### Exercise: work function and density of states near the Fermi level for films with (111) faces that contain palladium

This exercise uses 6 films with (111) faces that contain palladium. Their work function and density of states near the Fermi level come from calculations with PBE in GPAW. All structures were first relaxed. This was done with PBEsol.

| crystal | crystal structure | film | work function (eV) | DOS within 0.2 eV of the Fermi level (states/eV per atom) |
|---|---|---|---|---|
| Pd(111) | fcc | 6.7 Å | 5.215 | 2.4 |
| PdPt(111) | – | 9 Å, Pt at the surface | 5.679 | 2.1 |
| CoPd(111) | – | 9 Å, Co at the surface | 4.779 | 1.4 |
| FePd3(111) | Cu3Au type | 8.8 Å | 4.966 | 0.8 |
| AgPd(111) | – | 9 Å, Ag at the surface | 4.653 | 0.7 |
| LaPd3(111) | Cu3Au type | 9.6 Å | 3.525 | 0.3 |

- Of all the crystals, Pd(111) has the highest density of states near the Fermi level. It is 2.4 states/eV per atom. At the other end stands LaPd3(111), with 0.3 states/eV per atom.
- Sort the crystals by density of states near the Fermi level. The work function then mostly grows as well. So a higher density of states near the Fermi level tends to mean a larger work function.
- Pd(111) has a higher density of states near the Fermi level than PdPt(111) (2.4 states/eV per atom against 2.1 states/eV per atom). Yet its work function is smaller: 5.215 eV against 5.679 eV.